# Point defects in crystals that contain nitrogen: distance to the site's neighbours and change in volume per atom

Below, 8 point defects in crystals that contain nitrogen are compared by their distance to the site's neighbours and change in volume per atom. Every entry is a calculated result, obtained with r2SCAN in GPAW 26.7.0.

```
crystal    crystal structure                      defect  mean distance to neighbours (Å)  change in volume (%)
NbN                  WC type                      25% Mo                           2.2103                  −1.9
HfWN2                    P-6                    16.7% Mo                           2.0183                  −0.1
InN              zinc blende  Cd-doped, cell of 32 atoms                           2.2410                   0.3
AlIn7N8                P-42m                    14.3% Hg                           2.2979                   1.4
Hf3N4                  I-43d  Ge-doped, cell of 28 atoms                           2.5555                   5.1
TiTa3W2N6               P3m1                     16.7% P                           2.4227                   6.4
Ge3N4                  Fd-3m                    12.5% Cl                           2.4972                  12.0
YSc2N3                P4/mmm                    16.7% Se                           2.6496                  14.4
```

Where the change in volume per atom is larger, the distance to the site's neighbours is mostly larger too. The tendency does not hold for HfWN2 with 16.7% Mo and NbN with 25% Mo: HfWN2 with 16.7% Mo has the larger change in volume per atom, −0.1 % against −1.9 %, but a smaller distance to the site's neighbours, 2.0183 Å against 2.2103 Å. The change in volume per atom ranges from −1.9 % for NbN with 25% Mo to 14.4 % for YSc2N3 with 16.7% Se.